Crystals with the fcc structure: calculated longitudinal speed of sound, bulk modulus and heat capacity at 300 K

For 13 crystals with the fcc structure, the longitudinal speed of sound, bulk modulus and heat capacity at 300 K given in the table were obtained from PET-OMAD-S calculations performed with UPET 0.3.1.

```json
[
  {"crystal": "Ir", "longitudinal speed of sound (km/s)": 5.675, "bulk modulus (GPa)": 385.7, "isobaric heat capacity at 300 K (J/(K·mol of atoms))": 24.30},
  {"crystal": "Ru", "longitudinal speed of sound (km/s)": 6.913, "bulk modulus (GPa)": 326.9, "isobaric heat capacity at 300 K (J/(K·mol of atoms))": 23.89},
  {"crystal": "Fe", "longitudinal speed of sound (km/s)": 7.743, "bulk modulus (GPa)": 300.3, "isobaric heat capacity at 300 K (J/(K·mol of atoms))": 23.28},
  {"crystal": "Tc", "longitudinal speed of sound (km/s)": 5.867, "bulk modulus (GPa)": 266.3, "isobaric heat capacity at 300 K (J/(K·mol of atoms))": 24.20},
  {"crystal": "Pt", "longitudinal speed of sound (km/s)": 3.827, "bulk modulus (GPa)": 263.6, "isobaric heat capacity at 300 K (J/(K·mol of atoms))": 24.75},
  {"crystal": "Pd", "longitudinal speed of sound (km/s)": 4.526, "bulk modulus (GPa)": 205.9, "isobaric heat capacity at 300 K (J/(K·mol of atoms))": 24.66},
  {"crystal": "Au", "longitudinal speed of sound (km/s)": 3.089, "bulk modulus (GPa)": 161.1, "isobaric heat capacity at 300 K (J/(K·mol of atoms))": 25.77},
  {"crystal": "Cu", "longitudinal speed of sound (km/s)": 4.869, "bulk modulus (GPa)": 152.1, "isobaric heat capacity at 300 K (J/(K·mol of atoms))": 24.20},
  {"crystal": "Ag", "longitudinal speed of sound (km/s)": 3.930, "bulk modulus (GPa)": 112.6, "isobaric heat capacity at 300 K (J/(K·mol of atoms))": 25.12},
  {"crystal": "Hf", "longitudinal speed of sound (km/s)": 3.308, "bulk modulus (GPa)": 110.0, "isobaric heat capacity at 300 K (J/(K·mol of atoms))": 24.67},
  {"crystal": "Y", "longitudinal speed of sound (km/s)": 3.753, "bulk modulus (GPa)": 36.6, "isobaric heat capacity at 300 K (J/(K·mol of atoms))": 24.72},
  {"crystal": "Ca", "longitudinal speed of sound (km/s)": 4.186, "bulk modulus (GPa)": 17.7, "isobaric heat capacity at 300 K (J/(K·mol of atoms))": 24.82},
  {"crystal": "Sr", "longitudinal speed of sound (km/s)": 2.683, "bulk modulus (GPa)": 11.6, "isobaric heat capacity at 300 K (J/(K·mol of atoms))": 25.24}
]
```

In general, a higher longitudinal speed of sound goes along with a lower heat capacity at 300 K in this set. Not all pairs follow the trend. For Ag, the longitudinal speed of sound is higher than for Hf (3.930 km/s against 3.308 km/s), while the heat capacity at 300 K of Ag (25.12 J/(K·mol of atoms)) is higher than that of Hf (24.67 J/(K·mol of atoms)). An additional exception appears for Ca and Y, where the higher longitudinal speed of sound belongs to Ca (4.186 km/s, as opposed to 3.753 km/s) even though the heat capacity at 300 K of Ca is higher (24.82 J/(K·mol of atoms) compared with 24.72 J/(K·mol of atoms)). Of all entries, Au shows the highest heat capacity at 300 K, 25.77 J/(K·mol of atoms), and Fe the lowest, 23.28 J/(K·mol of atoms).